Table of mean nearest-neighbour distance, formation energy and density for crystals of space group I-4m2

Listed below are 10 crystals of space group I-4m2 with their mean nearest-neighbour distance, formation energy and density, as calculated with WC in SIESTA.

| crystal | mean nearest-neighbour distance (Å) | formation energy (eV/atom) | density (g/cm³) |
|---|---|---|---|
| Al2AgAsSe2 | 2.478 | −0.5179 | 4.5 |
| HfSi2SnO8 | 1.720 | −2.7582 | 6.1 |
| In2AgAsSe2 | 2.633 | −0.2976 | 5.6 |
| GaGeBiS4 | 2.585 | −0.3015 | 5.2 |
| Hg5Se4S | 2.652 | −0.2670 | 7.7 |
| In3SbAs2 | 2.690 | −0.1398 | 5.6 |
| HfTiSi2O8 | 1.703 | −3.1565 | 5.6 |
| Si3Ge5Sn2 | 2.498 | 0.0678 | 4.6 |
| TiNbO4 | 1.992 | −2.9145 | 4.7 |
| HfTiGe2O8 | 1.812 | −2.5556 | 6.2 |

Si3Ge5Sn2 showed the highest formation energy in the table (0.0678 eV/atom), while the lowest formation energy, −3.1565 eV/atom, was found for HfTiSi2O8. Crystals with a larger mean nearest-neighbour distance tended to have a higher formation energy as well. Not every crystal followed this tendency. In2AgAsSe2, with a mean nearest-neighbour distance of 2.633 Å, had a larger mean nearest-neighbour distance than Si3Ge5Sn2 (2.498 Å), yet its formation energy of −0.2976 eV/atom was lower than the 0.0678 eV/atom of Si3Ge5Sn2.

These calculations gave no evidence on whether all the crystals can be made, and some are known only on paper.